Calculations with HSE06@PBE in GPAW 26.7.0 gave the minimum direct gap and ionisation energy of 16 films with (100) faces. The table below shows the results. The calculations used structures relaxed beforehand with PBE.

```
crystal,crystal structure,film,minimum direct gap (eV),ionisation energy (eV)
PbSbBrO2(100),I4mm,7.9 Å,2.9,6.228
Bi2Se3(100),Pnma,11.7 Å,1.6,5.744
AlIn2N3(100),Cmc2_1,15.4 Å,1.8,5.980
SnSiO4(100),–,"9 Å, O at the surface",3.6,8.779
Al4GaP5(100),I-4,4.4 Å,1.3,6.182
MgF2(100),rutile,9.4 Å,8.7,11.354
Li3AgBrCl3(100),I4mm,10.3 Å,4.9,7.022
AlGaTeO6(100),P-42_1m,6.9 Å,2.8,9.100
Cs2SnCl6(100),Fm-3m,3.8 Å,4.3,8.000
CsLiTeO4(100),I-4,6.0 Å,4.9,7.662
MgZnF4(100),–,"13 Å, F at the surface",6.7,10.857
CdSnO3(100),C2/m,11.6 Å,2.2,8.230
Ga2SeS2(100),Imm2,7.5 Å,3.3,6.845
AlGa2P3(100),Imm2,11.7 Å,2.3,5.928
Si2Ge(100),C2/m,"17.7 Å, H-capped",1.5,4.850
GaPSe4(100),I-4,6.0 Å,2.5,6.387
```

The lowest ionisation energy is found for Si2Ge(100), with 4.850 eV. The highest is found for MgF2(100), with 11.354 eV. Most crystals with a higher ionisation energy also show a larger minimum direct gap.

AlGaTeO6(100) goes against this tendency when set beside Li3AgBrCl3(100). Its ionisation energy is higher (9.100 eV against 7.022 eV). Its minimum direct gap is smaller (2.8 eV against 4.9 eV). CdSnO3(100) and PbSbBrO2(100) likewise depart from the pattern. Although CdSnO3(100) has a higher ionisation energy (8.230 eV versus 6.228 eV), its minimum direct gap is smaller (2.2 eV versus 2.9 eV).